Take 10 niobium-doped crystals that contain carbon. Their substitution energy, change in volume per atom, distance to the site's neighbours and density of states near the Fermi level, as listed below, were obtained from r2SCAN calculations in the unnamed code.

| crystal | crystal structure | defect | substitution energy (eV) | change in volume (%) | mean distance to neighbours (Å) | DOS within 0.4 eV of the Fermi level (states/eV per atom) |
|---|---|---|---|---|---|---|
| Ti6Ga2C | P4/mmm | Nb-doped, cell of 36 atoms | 0.0 | 0.1 | 2.87 | 0.922 |
| ZrHf2C2 | R-3m | Nb-doped, cell of 35 atoms | 0.4 | -1.0 | 2.33 | 0.455 |
| HfMoC2 | P-3m1 | Nb-doped, cell of 36 atoms | 0.7 | -0.6 | 2.30 | 0.385 |
| HfTa2C3 | Immm | Nb-doped, cell of 30 atoms | 0.1 | 0.1 | 2.27 | 0.261 |
| YTaC2 | R-3m | Nb-doped, cell of 28 atoms | 0.3 | 0.1 | 2.27 | 0.165 |
| TiTa3C3 | R3m | Nb-doped, cell of 28 atoms | 0.0 | 0.1 | 2.25 | 0.383 |
| TiTa3C4 | Pmmm | Nb-doped, cell of 32 atoms | 0.1 | 0.1 | 2.24 | 0.293 |
| Ti2CN | P4/mmm | Nb-doped, cell of 32 atoms | 1.3 | 0.8 | 2.18 | 0.303 |
| Ti3AlC | Pm-3m | Nb-doped, cell of 40 atoms | 0.7 | 0.4 | 2.16 | 0.659 |
| GaMo2C | P6_3/mmc | Nb-doped, cell of 32 atoms | -1.0 | 0.5 | 2.16 | 0.553 |

Does the density of states near the Fermi level follow the substitution energy? In this table, not in any clear way.